Table of density, formation energy and band gap for crystals that contain scandium

For 12 crystals that contain scandium I computed density, formation energy and band gap at the vdW-DF-C09 level in SIESTA. The table gives the values.

```
crystal,structure,density (g/cm³),formation energy (eV/atom),band gap (eV)
MgSc2SiO6,P-6m2,3.679,-3.22,1.9
ScGaCu2O4,P2/m,5.337,-1.97,1.5
Sc3CuO,Pm-3m,4.525,-1.42,0.0
ScSbS2,C2/c,4.090,-1.39,0.0
ScNbP2Cl2,Pm,4.104,-1.23,0.0
ScGeSbS4,R3m,4.022,-1.01,0.0
ScGa5N6,Cm,5.480,-1.00,2.0
ScSbTe2Se,R3m,5.823,-0.82,0.2
ScFeGe,P-62m,6.466,-0.59,0.0
Sc2GeSb2Te7,P-3m1,5.913,-0.57,0.2
ScGeSbTe4,R3m,5.955,-0.52,0.0
ScAg,CsCl type,6.609,-0.32,0.0
```

Of all the crystals, ScAg has the highest density, at 6.609 g/cm³, and MgSc2SiO6 has the lowest, at 3.679 g/cm³. In most cases I see a higher formation energy go along with a higher density. ScGaCu2O4 and ScGeSbS4 are an exception. ScGaCu2O4 has the higher density (5.337 g/cm³ against 4.022 g/cm³). Yet its formation energy is lower, at −1.97 eV/atom against −1.01 eV/atom.